This memo reports the maximum shift of a host atom and defect formation energy of 8 point defects in crystals that contain silver. All values were calculated with LDA using CP2K 2026.2.

```json
[
  {"crystal": "AgCl", "crystal structure": "rock salt", "defect": "Ag vacancy, cell of 31 atoms", "max. shift of a host atom (Å)": 0.1, "defect formation energy (eV)": 0.06},
  {"crystal": "CuAgHgSnTe4", "crystal structure": "I-4", "defect": "Sn vacancy, cell of 31 atoms", "max. shift of a host atom (Å)": 0.4, "defect formation energy (eV)": 2.07},
  {"crystal": "Ag4SnBi", "crystal structure": "F-43m", "defect": "Ag vacancy, cell of 23 atoms", "max. shift of a host atom (Å)": 0.2, "defect formation energy (eV)": 0.66},
  {"crystal": "AgBiS2", "crystal structure": "R-3m", "defect": "Ag interstitial, cell of 29 atoms", "max. shift of a host atom (Å)": 0.4, "defect formation energy (eV)": 1.89},
  {"crystal": "AgInTe2", "crystal structure": "P-4m2", "defect": "Te vacancy, cell of 31 atoms", "max. shift of a host atom (Å)": 0.7, "defect formation energy (eV)": 2.18},
  {"crystal": "Ag2O", "crystal structure": "P4_2/nnm", "defect": "O interstitial, +1.5% biaxial strain in the (001) plane, cell of 25 atoms", "max. shift of a host atom (Å)": 0.5, "defect formation energy (eV)": 0.70},
  {"crystal": "La3AgSiS7", "crystal structure": "P6_3", "defect": "La interstitial, cell of 25 atoms", "max. shift of a host atom (Å)": 1.1, "defect formation energy (eV)": 1.32},
  {"crystal": "AlAg", "crystal structure": "R-3m", "defect": "Ag-on-Al antisite, cell of 32 atoms", "max. shift of a host atom (Å)": 0.1, "defect formation energy (eV)": -0.25}
]
```

In general, crystals with a larger maximum shift of a host atom also have a higher defect formation energy, although the relation is not strict. This does not hold for the La interstitial in La3AgSiS7 and the Sn vacancy in CuAgHgSnTe4. The maximum shift of a host atom is 1.1 Å for the La interstitial in La3AgSiS7 and 0.4 Å for the Sn vacancy in CuAgHgSnTe4, whereas the defect formation energy is 1.32 eV for the La interstitial in La3AgSiS7 and 2.07 eV for the Sn vacancy in CuAgHgSnTe4, so that the defect formation energy of the La interstitial in La3AgSiS7 is lower. Only neutral defects are considered here. Atoms added or removed are exchanged with the pure elements.